**Computed formation energy and mean nearest-neighbour distance of selected crystals of space group Pmm2**

This table lists the formation energy and mean nearest-neighbour distance of 10 crystals of space group Pmm2, calculated with PBE in Quantum ESPRESSO. Mean atomic masses are derived from the formulas and do not depend on the calculations.

\begin{tabular}{lrrr}
\hline
crystal & mean atomic mass (u) & formation energy (eV/atom) & mean nearest-neighbour distance (Å) \\
\hline
Be3BiP & 53.4 & 0.2028 & 2.278 \\
TiNbCu2 & 67.0 & 0.1368 & 2.697 \\
AgPtMo2 & 123.7 & 0.1135 & 2.747 \\
Co2RhIr & 103.2 & 0.0349 & 2.580 \\
GaInSbAs & 95.3 & -0.1776 & 2.623 \\
Cd8Te6SeS & 111.0 & -0.4814 & 2.747 \\
CaMgAsI & 66.6 & -0.9222 & 2.758 \\
Nb7MoN8 & 53.6 & -1.0281 & 2.199 \\
Ba2ZnGeO5 & 54.7 & -1.9607 & 2.051 \\
TiWO5 & 44.5 & -2.3958 & 1.900 \\
\hline
\end{tabular}

A higher mean atomic mass goes, for most of the crystals, with a larger mean nearest-neighbour distance. Co2RhIr and CaMgAsI run against the tendency: with a mean atomic mass of 103.2 u against 66.6 u, Co2RhIr has the higher mean atomic mass, whereas its mean nearest-neighbour distance, 2.580 Å against 2.758 Å, is smaller. CaMgAsI shows the largest mean nearest-neighbour distance in the set, 2.758 Å, while TiWO5 shows the smallest, 1.900 Å.